# Computed densities of states near the Fermi level for crystals with the rock-salt structure

This report covers 10 crystals with the rock-salt structure. Their densities of states near the Fermi level were obtained from PW91 calculations carried out in Elk and are given in the following table. The geometries were not relaxed in the present calculations. They had been relaxed earlier with PBEsol. The mean atomic mass listed in the table is not a result of the calculations but follows directly from the chemical formula.

```
crystal  mean atomic mass (u)  DOS within 0.2 eV of the Fermi level (states/eV per atom)
BP                       20.9                                                       0.37
ScN                      29.5                                                       0.02
ZrN                      52.6                                                       0.33
NbN                      53.5                                                       0.48
InP                      72.9                                                       0.53
HfC                      95.3                                                       0.14
HfN                      96.2                                                       0.30
TaC                      96.5                                                       0.31
InSe                     96.9                                                       0.48
InTe                    121.2                                                       0.46
```

A comparison of density of states near the Fermi level and mean atomic mass across the table reveals no clear trend. The 3 crystals that contain indium have a mean density of states near the Fermi level of 0.49 states/eV per atom, compared with 0.28 states/eV per atom for the others. At the upper end of the range, InP reaches a density of states near the Fermi level of 0.53 states/eV per atom. At the lower end stands ScN, with 0.02 states/eV per atom.